This table gives calculated mean nearest-neighbour distance and formation energy for 16 crystals of two elements. The method is SevenNet-0, and the program is SevenNet. Unlike the other columns, the mean atomic mass comes from the chemical formula, not from the calculations.

```
crystal   structure  mean nearest-neighbour distance (Å)  formation energy (eV/atom)  mean atomic mass (u)
TiO2           Pnma                               1.8679                     -3.0800                 26.62
Fe3Si    Cu3Au type                               2.5188                     -0.3408                 48.91
Li3In2        P-3m1                               2.7538                     -0.2024                 50.09
NiCu         P4/nmm                               2.4960                      0.0129                 61.12
La2Zn17        R-3m                               2.6829                     -0.2719                 73.12
WS2           Fd-3m                               2.4286                     -0.6616                 82.65
GaRu3    Cu3Au type                               2.7026                     -0.0117                 93.23
InAg3    Cu3Au type                               2.9968                     -0.0500                109.61
Ta3B2        P4/mbm                               2.2431                     -0.7000                112.89
In3Ag      P6_3/mmc                               2.8919                      0.0291                113.08
Nb3Hg         Pm-3n                               2.7337                      0.1424                119.83
Pt2Si         P-62m                               2.4442                     -0.6164                139.41
LiHf5         P-62m                               2.9817                      0.1400                149.90
Cd3Bi2        Pn-3m                               3.0400                      0.1118                151.04
Ta3Sn      P6_3/mmc                               2.8789                      0.0231                165.39
TiAu4          I4/m                               2.8583                     -0.2950                167.15
```

Of all entries, Nb3Hg shows the highest formation energy and TiO2 the lowest formation energy. Crystals with a larger mean nearest-neighbour distance mostly have a higher formation energy as well. The tendency does not hold for InAg3 and Nb3Hg. The mean nearest-neighbour distance of InAg3 is larger (2.9968 Å against 2.7337 Å), but its formation energy is lower (-0.0500 eV/atom against 0.1424 eV/atom).